### Table of bulk modulus and volume per atom: crystals of three elements

We ran LDA calculations in GPAW for 9 crystals of three elements, and the table shows the resulting bulk modulus and volume per atom.

| crystal | bulk modulus (GPa) | volume per atom (Å³) |
|---|---|---|
| Hg3TeS2 (P3m1) | 57.50 | 27.38 |
| ZnHgSe2 (P3m1) | 61.72 | 24.59 |
| LaYSn6 (Fm-3m) | 69.51 | 24.99 |
| Li2GaAu (F-43m) | 78.83 | 14.09 |
| Y4P3S (Pm-3m) | 101.97 | 21.01 |
| Y4PS3 (Pm-3m) | 108.39 | 20.19 |
| BaTiO3 (R3m) | 145.35 | 12.39 |
| HgPd2Sb (Heusler) | 148.81 | 17.26 |
| TiAlNi2 (Heusler) | 196.47 | 12.00 |

On the whole, volume per atom and bulk modulus move in opposite directions here: a larger volume per atom usually comes with a lower bulk modulus. One exception is Y4PS3. Its volume per atom is larger than that of Li2GaAu (20.19 Å³ against 14.09 Å³), yet its bulk modulus is higher (108.39 GPa against 78.83 GPa). Of all entries, Hg3TeS2 has the lowest bulk modulus and TiAlNi2 the highest, at 57.50 GPa and 196.47 GPa respectively.